Calculations with r2SCAN, run in VASP, gave the mean nearest-neighbour distance, work function, density of states near the Fermi level and surface energy of 6 films with (100) faces that contain boron, which are listed in the table.

| crystal | crystal structure | film | mean nearest-neighbour distance (Å) | work function (eV) | DOS within 0.2 eV of the Fermi level (states/eV per atom) | surface energy (J/m²) |
|---|---|---|---|---|---|---|
| LaCo2B2(100) | I4/mmm | 7.1 Å | 2.12 | 3.87 | 0.738 | 2.3 |
| YNi2B2C(100) | I4/mmm | 5.3 Å | 1.82 | 4.04 | 0.494 | 2.4 |
| LuNi2B2C(100) | I4/mmm | 6.9 Å | 1.82 | 4.28 | 0.484 | 2.5 |
| MgAlB4(100) | Immm | 9.1 Å | 1.91 | 4.68 | 0.162 | 2.7 |
| RuB2(100) | Pmmn | 7.1 Å | 1.88 | 4.87 | 0.287 | 2.7 |
| V3B2(100) | P4/mbm | 11.4 Å | 2.04 | 4.09 | 0.558 | 4.2 |

The work function and the density of states near the Fermi level mostly ran in opposite directions: crystals with a larger work function generally showed a lower density of states near the Fermi level. Against this tendency, RuB2(100) had a larger work function than MgAlB4(100) (4.87 eV against 4.68 eV) but a density of states near the Fermi level that was higher (0.287 states/eV per atom against 0.162 states/eV per atom). Of the crystals in the table, LaCo2B2(100) had the highest density of states near the Fermi level, at 0.738 states/eV per atom, and MgAlB4(100) the lowest density of states near the Fermi level, at 0.162 states/eV per atom.